### Crystals of the WC type compared by lattice parameter a, maximum atomic spin moment and degree of spin polarisation near the Fermi level

This table gathers the lattice parameter a, maximum atomic spin moment and degree of spin polarisation near the Fermi level of 9 crystals of the WC type, all computed at the PBEsol level with VASP 6.6.1.

\begin{tabular}{lrrr}
\hline
crystal & a (Å) & max. spin moment of an atom (μB) & degree of spin polarisation (\%) \\
\hline
FePt & 2.6895 & 2.807 & 48.44 \\
ErSc & 3.3562 & 2.394 & 72.12 \\
FeCu & 2.4731 & 2.265 & 32.73 \\
CoPt & 2.6785 & 1.882 & 63.04 \\
CdCo & 2.7875 & 1.530 & 74.71 \\
VC & 2.8061 & 0.475 & 10.79 \\
CoMo & 2.6626 & 0.429 & 12.24 \\
AuIr & 2.7603 & 0.282 & 3.75 \\
AgRu & 2.6988 & 0.159 & 0.00 \\
\hline
\end{tabular}

Among these crystals, ErSc has the largest lattice parameter a, at 3.3562 Å, and FeCu the smallest, at 2.4731 Å. The degree of spin polarisation near the Fermi level does not appear to follow the lattice parameter a in any recognisable way here. Similar lattice parameters a of 2.6895 Å and 2.6626 Å conceal a clear difference in degree of spin polarisation near the Fermi level between FePt and CoMo: 48.44 % compared with 12.24 %.